## Computed lattice parameter c, maximum zone-centre phonon frequency without LO shift and minimum direct gap across crystals with the wurtzite structure

Here we present lattice parameter c, maximum zone-centre phonon frequency without LO shift and minimum direct gap for 9 crystals with the wurtzite structure, all calculated with PBE+D3(BJ) in GPAW.

| crystal | c (Å) | max. phonon at Γ, no LO shift (cm⁻¹) | minimum direct gap (eV) |
|---|---|---|---|
| ZnO | 5.257 | 527.20 | 0.766 |
| AlAs | 6.584 | 363.92 | 1.791 |
| CuCl | 6.289 | 272.52 | 0.640 |
| CdTe | 7.531 | 146.35 | 0.785 |
| CdSe | 7.052 | 185.90 | 0.632 |
| GaAs | 6.625 | 269.06 | 0.394 |
| AlN | 4.989 | 722.98 | 4.178 |
| MgTe | 7.386 | 269.11 | 2.599 |
| CuI | 6.983 | 155.86 | 1.256 |

Crystals with a larger lattice parameter c tend to have a lower maximum zone-centre phonon frequency without LO shift. For MgTe and CuI the pattern is reversed: MgTe leads in lattice parameter c (7.386 Å against 6.983 Å), yet its maximum zone-centre phonon frequency without LO shift is higher (269.11 cm⁻¹ against 155.86 cm⁻¹). In this set, the maximum zone-centre phonon frequency without LO shift spans 146.35 cm⁻¹ (CdTe) to 722.98 cm⁻¹ (AlN).